Mean nearest-neighbour distance, density of states near the Fermi level and minimum optical phonon frequency of crystals of space group Pmmm

For 8 crystals of space group Pmmm, the mean nearest-neighbour distance, density of states near the Fermi level and minimum optical phonon frequency were calculated with PBEsol in GPAW 26.7.0, and the results are collected in the table. Unlike the other columns, the mean atomic mass is not calculated but taken from the formula of each crystal.

| crystal | mean nearest-neighbour distance (Å) | DOS within 0.2 eV of the Fermi level (states/eV per atom) | mean atomic mass (u) | min. optical phonon at Γ (cm⁻¹) |
|---|---|---|---|---|
| ZrTiH2 | 1.904 | 0.58 | 35.3 | 165 |
| Ta3MoC4 | 2.201 | 0.39 | 85.9 | 75 |
| ZrTa3C4 | 2.228 | 0.32 | 85.3 | 94 |
| Al4CoNi2Rh | 2.484 | 0.51 | 48.4 | 134 |
| LiYAgP2 | 2.502 | 0.39 | 53.1 | 79 |
| LiLaVAs2 | 2.670 | 0.62 | 69.3 | 122 |
| Ru3W | 2.671 | 0.95 | 121.8 | 87 |
| Ti2HgSn | 2.934 | 0.80 | 103.8 | 76 |

The density of states near the Fermi level ranges from 0.32 states/eV per atom for ZrTa3C4 to 0.95 states/eV per atom for Ru3W. The density of states near the Fermi level generally follows the mean nearest-neighbour distance. A larger mean nearest-neighbour distance usually comes with a higher density of states near the Fermi level, though not in every case. LiYAgP2 and ZrTiH2 go against this tendency. The mean nearest-neighbour distance of LiYAgP2 is larger (2.502 Å against 1.904 Å), while its density of states near the Fermi level is lower: 0.39 states/eV per atom against 0.58 states/eV per atom. With 2.670 Å and 2.671 Å, LiLaVAs2 and Ru3W are nearly matched in mean nearest-neighbour distance. In density of states near the Fermi level, however, they differ clearly: 0.62 states/eV per atom for LiLaVAs2 and 0.95 states/eV per atom for Ru3W.